## Table of maximum atomic spin moments for crystals of two elements

For 10 crystals of two elements, the maximum atomic spin moments were calculated with LDA, using SIESTA 5.4.2, and the results are collected in the following table. Structural relaxation was carried out beforehand, with PBEsol. Of the quantities listed, only the mean atomic mass is obtained from the formula rather than from the calculations.

```
crystal   structure  max. spin moment of an atom (μB)  mean atomic mass (u)
MnNi         P4/mmm                             2.556                    57
Fe2Co          Fmmm                             2.401                    57
FeAs      NiAs type                             0.908                    65
Mn2Ga5       P4/mbm                             2.006                    65
MnSe2          Pa-3                             1.194                    71
Co3Ru4         R-3m                             0.350                    83
CrSb      NiAs type                             2.575                    87
Ni3Pt    Cu3Au type                             0.637                    93
Co3Pt          Cmmm                             1.747                    93
FeAg3    Cu3Au type                             3.037                    95
```

Sorting the crystals by maximum atomic spin moment gives no recognizable order in the mean atomic mass.